We calculate the ionisation energy and band gap of 11 films that contain chlorine with LDA in CP2K 2026.2 and collect the values in the table below.

| crystal | crystal structure | film | ionisation energy (eV) | band gap (eV) |
|---|---|---|---|---|
| CuCl(11-20) | wurtzite | 5.6 Å | 5.60 | 2.013 |
| CsICl2(11-20) | R-3m | 6.0 Å | 6.24 | 2.113 |
| K3Se2Cl3O7(010) | – | 8 Å, Se at the surface | 5.80 | 2.318 |
| CdCl2(001) | Pnnm | 3.9 Å | 8.00 | 3.332 |
| K3S2Cl3O7(010) | – | 8 Å, S at the surface | 6.09 | 3.342 |
| NaAsClF5(001) | – | 8 Å, Cl at the surface | 8.06 | 3.471 |
| CaCl2(110) | fluorite | 9.4 Å | 6.44 | 4.401 |
| KClO3(010) | – | 8 Å, O at the surface | 6.70 | 4.825 |
| KCl(001) | rock salt | 18.7 Å | 6.43 | 5.041 |
| KClO4(001) | – | 7 Å, O at the surface | 7.50 | 5.425 |
| Ca3Cl2F4(111) | – | 9 Å, Cl at the surface | 9.05 | 5.541 |

CuCl(11-20) shows the smallest band gap, 2.013 eV, and Ca3Cl2F4(111) the largest, 5.541 eV. Crystals with a higher ionisation energy mostly have a larger band gap as well. CdCl2(001) breaks the pattern relative to KCl(001). Its ionisation energy is higher (8.00 eV against 6.43 eV), and still its band gap is smaller (3.332 eV against 5.041 eV). Likewise, NaAsClF5(001) shows a higher ionisation energy than KClO3(010) (8.06 eV versus 6.70 eV) and still has a band gap (3.471 eV) that is smaller than that of KClO3(010) (4.825 eV).